## Density, volume per atom and maximum atomic spin moment of crystals that contain germanium

The table lists the density, volume per atom and maximum atomic spin moment of 6 crystals that contain germanium, calculated with PBE in VASP 6.6.1.

| crystal | structure | density (g/cm³) | volume per atom (Å³) | max. spin moment of an atom (μB) |
|---|---|---|---|---|
| GdGaGe | P-6m2 | 7.76 | 21.37 | 6.8 |
| EuZn2Ge2 | P4/nmm | 7.09 | 20.04 | 6.6 |
| GdFe2Ge2 | I4/mmm | 8.42 | 16.34 | 6.8 |
| Fe6Si3Ge2Sn | P3m1 | 6.73 | 14.05 | 1.3 |
| Fe7Ge4 | P-6m2 | 7.95 | 12.94 | 2.4 |
| LaVGe3 | P6_3/mmc | 6.93 | 19.53 | 0.0 |

Among these crystals, the density is highest for GdFe2Ge2 and lowest for Fe6Si3Ge2Sn, at 8.42 g/cm³ and 6.73 g/cm³ respectively. As a rule, the crystals with the larger maximum atomic spin moment are also those whose density is higher. The trend does not hold everywhere. Compared with Fe7Ge4, GdGaGe has a larger maximum atomic spin moment (6.8 μB against 2.4 μB), but its density is lower (7.76 g/cm³ against 7.95 g/cm³).